This table holds the calculated outward shift of the neighbours, maximum gap near the Fermi level and maximum shift of a host atom of 8 point defects in crystals that contain selenium. The calculations were done in VASP at the PBE+D3(BJ) level.

```
crystal       crystal structure                                               defect  mean outward shift of neighbours (Å)  max. gap near the Fermi level (eV)  max. shift of a host atom (Å)
Sc2Sb4Te3Se6                 Cm           Se vacancy (site 5 of 6), cell of 29 atoms                                −0.092                               0.254                           0.71
WMoSe4                    P-6m2           Se vacancy (next to 3 W), cell of 23 atoms                                −0.079                               0.547                           0.10
W3Se2S4                    P3m1            S vacancy (site 1 of 4), cell of 35 atoms                                −0.059                               0.306                           0.06
Sn4Se3S5                   P3m1    Se-on-Sn antisite (site 2 of 4), cell of 36 atoms                                −0.024                               0.598                           0.07
MoSeS                     P-3m1                  Se-on-Mo antisite, cell of 24 atoms                                 0.082                               0.329                           0.19
Ga2In2Se3S                  R3m  Ga vacancy (next to 1 In and 3 S), cell of 31 atoms                                −0.489                               0.239                           1.22
W2Se3S                     C2/m                   Se-on-S antisite, cell of 24 atoms                                 0.026                               0.826                           0.04
Sb4Te5Se                     P1           Sb vacancy (site 1 of 4), cell of 29 atoms                                −0.047                               0.236                           0.24
```

The Se-on-S antisite in W2Se3S has the largest maximum gap near the Fermi level of all entries (0.826 eV), while the Sb vacancy in Sb4Te5Se has the smallest (0.236 eV). Crystals with a larger maximum gap near the Fermi level mostly have a smaller maximum shift of a host atom. This does not hold for the Se vacancy in WMoSe4 and the S vacancy in W3Se2S4. The maximum gap near the Fermi level of the Se vacancy in WMoSe4 is larger (0.547 eV against 0.306 eV), but its maximum shift of a host atom of 0.10 Å is larger than the 0.06 Å of the S vacancy in W3Se2S4. The maximum gap near the Fermi level is almost equal for the Ga vacancy in Ga2In2Se3S (0.239 eV) and the Sb vacancy in Sb4Te5Se (0.236 eV). Their maximum shift of a host atom differs clearly, with 1.22 Å against 0.24 Å.